# Single layers that contain sulfur: mean nearest-neighbour distance and band gap

These 7 single layers that contain sulfur are listed with their mean nearest-neighbour distance and band gap, which we calculated with optB86b-vdW in VASP 6.6.1.

```json
[
  {"crystal": "TiSnSe3S", "mean nearest-neighbour distance (Å)": 2.543, "band gap (eV)": 0.0},
  {"crystal": "W2MoTe3S3", "mean nearest-neighbour distance (Å)": 2.523, "band gap (eV)": 1.2},
  {"crystal": "ZrPtTe2S2", "mean nearest-neighbour distance (Å)": 2.538, "band gap (eV)": 0.0},
  {"crystal": "VMoS4", "mean nearest-neighbour distance (Å)": 2.361, "band gap (eV)": 0.0},
  {"crystal": "SnTeS", "mean nearest-neighbour distance (Å)": 2.741, "band gap (eV)": 0.0},
  {"crystal": "MoSnSe2S2", "mean nearest-neighbour distance (Å)": 2.496, "band gap (eV)": 0.0},
  {"crystal": "WSnSe2S2", "mean nearest-neighbour distance (Å)": 2.493, "band gap (eV)": 0.0}
]
```

In this table, mean nearest-neighbour distance and band gap show no clear relation. With mean nearest-neighbour distance values of 2.523 Å and 2.538 Å, W2MoTe3S3 and ZrPtTe2S2 are close. Their band gaps, 1.2 eV and 0.0 eV, are far apart. SnTeS has the largest mean nearest-neighbour distance in the table, 2.741 Å, while VMoS4 has the smallest, 2.361 Å.